### Crystals of three elements: band gap and maximum atomic spin moment

The following 9 crystals of three elements were calculated with r2SCAN in VASP 6.6.1, and the table reports their band gap and maximum atomic spin moment. Before these calculations, all structures were relaxed with r2SCAN+rVV10. The mean atomic mass requires no calculation beyond the chemical formula of each crystal.

```
crystal	mean atomic mass (u)	band gap (eV)	max. spin moment of an atom (μB)
VPtS4 (P2/m)	62.38	0.000	1.3
BiFeO3 (P4mm)	62.56	1.643	3.9
NiPS3 (C2/m)	37.17	1.403	1.4
CrClO (Pmmn)	34.48	1.457	2.9
ReSnSe4 (P2/m)	103.47	0.000	1.8
NiH2O2 (P-3m1)	18.54	2.550	1.7
Re2Cl5O4 (P1)	55.79	1.148	0.8
MnSb2S4 (C2/m)	60.96	1.059	4.4
CoH2O2 (P-3m1)	18.59	0.000	2.7
```

The maximum atomic spin moment is largest for MnSb2S4 and smallest for Re2Cl5O4, with values of 4.4 μB and 0.8 μB respectively. In this set of crystals, the maximum atomic spin moment shows no clear dependence on the band gap.